### Crystals that contain aluminium: volume per atom and density

The table lists the calculated volume per atom and density of 8 crystals that contain aluminium, obtained with PBE in VASP. Mean atomic mass is fixed by the formula and needs no calculation.

```
crystal        structure  volume per atom (Å³)  density (g/cm³)  mean atomic mass (u)
Al3In3Sb2As3P       P31m                  28.0            4.568                 77.06
AlBiO4            P6_3mc                  26.3            3.152                 49.99
Al2SbP              Ima2                  25.2            3.400                 51.67
TaNbAl10            P312                  16.3            4.604                 45.31
Al5Co2Pt3           C2/m                  13.6           10.267                 83.80
Al5Co3Ni2          P-6m2                  13.3            5.355                 42.91
Sr2NbAlO6         P4/mmm                  12.3            5.265                 39.11
LaYAl2O6             R32                  10.8            5.813                 37.78
```

Density and volume per atom tend to move in opposite directions, a higher density mostly going with a smaller volume per atom. Al5Co2Pt3 departs from this: its density is higher than that of Sr2NbAlO6 (10.267 g/cm³ against 5.265 g/cm³), yet its volume per atom is larger (13.6 Å³ against 12.3 Å³). The greater density of Al5Co2Pt3 compared with Sr2NbAlO6 comes from its heavier atoms, with a mean atomic mass of 83.80 u against 39.11 u, which outweighs its larger volume per atom. Among these crystals the density is highest for Al5Co2Pt3 (10.267 g/cm³) and lowest for AlBiO4 (3.152 g/cm³).

As a rule, PBE slightly overestimates volumes and thus slightly underestimates densities.